Crystals that contain aluminium: band gap and Young's modulus

This table covers band gap and Young's modulus for 11 crystals that contain aluminium. The numbers come from calculations. They were run in GPAW 26.7.0 with LDA. The mean atomic mass is not a calculated result. It follows from the formula. Keep in mind that LDA usually gives band gaps that are too small compared with measurement.

```
crystal,band gap (eV),mean atomic mass (u),Young's modulus (GPa)
AlIr (CsCl type),0.00,109.60,267.01
AlRu (CsCl type),0.00,64.03,304.63
TiAl2B6 (R-3m),0.00,18.52,376.57
Al3Ru4Si (Im-3m),0.00,64.16,327.87
Al2CoCu (P4/mmm),0.00,44.11,211.76
YScAlN3 (P3m1),0.18,33.81,330.26
Al3SbP2 (P3m1),0.19,44.11,101.58
SrAlGeH (P3m1),0.46,47.06,105.90
Al3GaSbAs3 (Cm),0.86,62.15,97.80
AlGa2BP4 (P-42m),1.03,37.64,157.36
Al2InP3 (P3m1),1.13,43.62,107.62
```

The Young's modulus tends to go against the band gap. Crystals whose band gap is larger mostly have a Young's modulus that is lower. An exception is YScAlN3 compared with AlIr. Its band gap is larger: 0.18 eV versus 0.00 eV. Its Young's modulus is higher: 330.26 GPa versus 267.01 GPa. AlGa2BP4 and Al3SbP2 break the tendency too. AlGa2BP4 has the larger band gap, with 1.03 eV against 0.19 eV. Yet its Young's modulus is higher. It is 157.36 GPa, against 101.58 GPa for Al3SbP2. 3 of the crystals contain phosphorus. Their mean Young's modulus is 122.19 GPa. For the others it is 252.72 GPa.